**Density of states near the Fermi level and formation energy across crystals that contain bismuth**

Below are the density of states near the Fermi level and formation energy of 14 crystals that contain bismuth, all computed with optB88-vdW using SIESTA 5.4.2.

```
crystal       structure  DOS within 0.2 eV of the Fermi level (states/eV per atom)  formation energy (eV/atom)
GaInBi2            P3m1                                                      0.095                       0.043
Sr2TiBiO6        P4/mmm                                                      0.108                      -2.708
CaHgBiF          P4/nmm                                                      0.114                      -1.788
LiMgBi           P4/nmm                                                      0.220                      -0.423
MnBiTe3            C2/m                                                      0.228                      -0.080
Bi3As                Cm                                                      0.255                       0.059
Ga2BiCl           P-6m2                                                      0.274                      -0.405
Ag3Bi        Cu3Au type                                                      0.308                       0.089
CaBi2              Cmcm                                                      0.380                      -0.616
TaBi2SbF2         P-6m2                                                      0.408                      -0.736
PdBi2            I4/mmm                                                      0.425                      -0.162
TaBi2SbCl2        P-6m2                                                      0.456                      -0.245
Ni3Sn2Bi2          C2/m                                                      0.534                       0.021
Ni2Bi2Se3S3          R3                                                      0.684                      -0.281
```

Of all entries, Ag3Bi has the highest formation energy (0.089 eV/atom) and Sr2TiBiO6 the lowest formation energy (-2.708 eV/atom). No clear trend connects density of states near the Fermi level with formation energy in this table.

Calculations of this kind do not show whether all of these crystals can be made, and some exist only on paper.